# Computed band gap and mean nearest-neighbour distance for a set of films that contain gallium

Below are 10 films that contain gallium with their band gap and mean nearest-neighbour distance. Every value comes from an LDA calculation in Quantum ESPRESSO.

```
crystal              crystal structure                     film  band gap (eV)  mean nearest-neighbour distance (Å)
Al2Ga5In3N10(11-20)                  –   8 Å, Al at the surface           1.10                                 1.90
GaAl3As4(11-20)                    R3m                    6.0 Å           0.20                                 2.43
Ga2O3(100)                           –  12 Å, Ga at the surface           2.38                                 1.85
LiGaO2(11-20)                     R-3m                    4.3 Å           2.05                                 1.87
Ga3AlN4(010)                        Cm                    4.7 Å           1.51                                 1.83
GaInBi2(001)                     P-4m2                    9.5 Å           0.00                                 2.94
GaInO3(10-10)                 P6_3/mmc                   11.4 Å           1.16                                 1.95
MnGa(110)                       P4/mmm                    9.4 Å           0.00                                 2.53
Al2Ga3P5(010)                       Cm                    3.8 Å           1.87                                 2.27
GaInN2(11-20)                        –   8 Å, In at the surface           0.78                                 1.94
```

- The mean nearest-neighbour distance and the band gap tend to move in opposite directions: a larger mean nearest-neighbour distance usually comes with a smaller band gap.
- Al2Ga3P5(010) and Al2Ga5In3N10(11-20) go against the tendency. With 2.27 Å against 1.90 Å, the mean nearest-neighbour distance of Al2Ga3P5(010) is larger, while its band gap, 1.87 eV, is larger than that of Al2Ga5In3N10(11-20), 1.10 eV.
- For the band gap, the mean is 1.86 eV over the 3 crystals that contain oxygen and 0.78 eV over all others.